**Table of minimum optical phonon frequency and effective electron mass for crystals that contain palladium**

All 6 crystals that contain palladium in the table were calculated in VASP with PBEsol, and the minimum optical phonon frequency and effective electron mass given are the resulting values.

| crystal | structure | min. optical phonon at Γ (cm⁻¹) | electron mass (mₑ) |
|---|---|---|---|
| Li2PdBr4 | P4/mmm | -110 | 0.55 |
| Rb4PdPtC4 | P-3m1 | 37 | 0.35 |
| Cs2PdBr6 | Fm-3m | 43 | 0.51 |
| Ca4PdO6 | R-3c | 111 | 1.72 |
| HfPdGe | half-Heusler | 172 | 0.63 |
| K2PdCl4 | P4/mmm | 78 | 0.99 |

On the whole, crystals with a higher minimum optical phonon frequency also have a larger effective electron mass, though the trend is not strict. This does not hold for Rb4PdPtC4 and Li2PdBr4. The minimum optical phonon frequency of Rb4PdPtC4 is higher (37 cm⁻¹ against -110 cm⁻¹), but its effective electron mass of 0.35 mₑ is smaller than the 0.55 mₑ of Li2PdBr4. In this set, Li2PdBr4 has the lowest minimum optical phonon frequency, at -110 cm⁻¹, and HfPdGe the highest minimum optical phonon frequency, at 172 cm⁻¹. Imaginary phonon frequencies are listed as negative numbers here. Where one appears, the structure is not stable in this form.